For 7 crystals of space group C222 that contain oxygen, the lattice parameter c, volume per atom and lattice parameter b were calculated with PET-MAD-S 1.6+D3(BJ), using UPET 0.3.1, and are summarised in the table.

```
crystal,c (Å),volume per atom (Å³),b (Å)
ZrTi3O8,5.430,12.014,9.803
ZrHf2TiO8,5.584,13.376,10.316
Si2GeO6,5.642,14.434,9.010
Y2TaNbO8,5.649,14.608,10.989
TiSi2O6,5.791,15.486,9.418
Si2SnO6,5.859,16.057,9.513
HfSi2O6,5.959,16.747,9.813
```

When sorted by the volume per atom, the crystals stand in exactly the same order as when sorted by the lattice parameter c, without exception. The largest lattice parameter c in the table is found for HfSi2O6 (5.959 Å), the smallest for ZrTi3O8 (5.430 Å). If the table is divided, the 4 crystals that contain silicon give a mean lattice parameter c of 5.813 Å, and the others give 5.554 Å.